Values: distance to the site's neighbours, change in volume per atom and maximum gap near the Fermi level of 11 point defects in crystals that contain mercury, obtained from PBEsol calculations run in Quantum ESPRESSO 7.5.

| crystal | crystal structure | defect | mean distance to neighbours (Å) | change in volume (%) | max. gap near the Fermi level (eV) |
|---|---|---|---|---|---|
| Cs2Hg3S4 | Ibam | 12.5% Ba | 3.26 | -0.983 | 1.52 |
| Zn2BeHg3S6 | Cm | 8.33% I | 2.84 | 6.840 | 0.38 |
| HgTe | P3_121 | As-doped, cell of 24 atoms | 2.66 | -1.786 | 0.30 |
| Zn2HgTe2Se | I-4m2 | Li-doped, cell of 30 atoms | 2.64 | -1.871 | 0.45 |
| Zn3HgTe4 | Amm2 | 12.5% Sb | 2.63 | -0.890 | 0.27 |
| Zn3HgSe2S2 | Pmm2 | Te-doped, cell of 32 atoms | 2.59 | 2.456 | 0.59 |
| MgCd2HgTe4 | Cm | 25% Cu | 2.57 | -4.458 | 0.49 |
| MgZn3Hg2Te6 | Cm | 8.33% As | 2.53 | -2.198 | 0.31 |
| ZnHgS2 | P3m1 | Cd-doped, cell of 36 atoms | 2.49 | -0.122 | 0.45 |
| Cd3HgS4 | P-43m | Au-doped, cell of 32 atoms | 2.44 | -0.852 | 0.22 |
| K2Hg3Ge2S8 | C2 | 6.25% Cl | 2.27 | 1.294 | 1.07 |

At the extremes of maximum gap near the Fermi level stand Cs2Hg3S4 with 12.5% Ba with 1.52 eV and Au-doped Cd3HgS4 with 0.22 eV. Here maximum gap near the Fermi level and change in volume per atom vary without a clear connection. Averaged over the 6 crystals that contain sulfur, the maximum gap near the Fermi level is 0.70 eV, against 0.36 eV for the remainder.